**Crystals of space group Pm and their calculated shear modulus, longitudinal speed of sound and Debye temperature**

Listed below are the calculated shear modulus, longitudinal speed of sound and Debye temperature of 10 crystals of space group Pm. The calculations were done with PET-OMat-S in UPET. No calculation is needed for the mean atomic mass, which follows from the formula.

| crystal | mean atomic mass (u) | shear modulus (GPa) | longitudinal speed of sound (km/s) | elastic Debye temperature (K) |
|---|---|---|---|---|
| NiCu4AgBi2 | 105 | 25 | 3.5 | 205 |
| CuAg3P4Se4 | 69 | 16 | 3.8 | 212 |
| PdPt3Ge4 | 123 | 46 | 4.0 | 253 |
| Al2In2SbAs3 | 79 | 29 | 4.4 | 272 |
| ZrCu2PbS4 | 69 | 30 | 4.2 | 282 |
| Zn5HgS6 | 60 | 30 | 4.7 | 303 |
| AlGa3SbAs3 | 73 | 35 | 4.6 | 305 |
| CoNi6IrSi4Ge4 | 63 | 63 | 5.5 | 399 |
| AlGa3In2N6 | 46 | 84 | 6.7 | 534 |
| Al3GaP2N2 | 30 | 66 | 7.9 | 600 |

Of all entries, Al3GaP2N2 shows the highest longitudinal speed of sound, at 7.9 km/s, while NiCu4AgBi2 shows the lowest longitudinal speed of sound, at 3.5 km/s. Looking down the table, one sees that the Debye temperature mostly follows the longitudinal speed of sound: crystals with a higher longitudinal speed of sound usually have a higher Debye temperature. A comparison of Al2In2SbAs3 with ZrCu2PbS4 runs against this tendency: Al2In2SbAs3 has a higher longitudinal speed of sound (4.4 km/s against 4.2 km/s), and yet its Debye temperature, 272 K, is lower than the 282 K of ZrCu2PbS4. Averaged over the 3 crystals that contain gallium, the longitudinal speed of sound is 6.4 km/s. For the others, the mean is 4.3 km/s.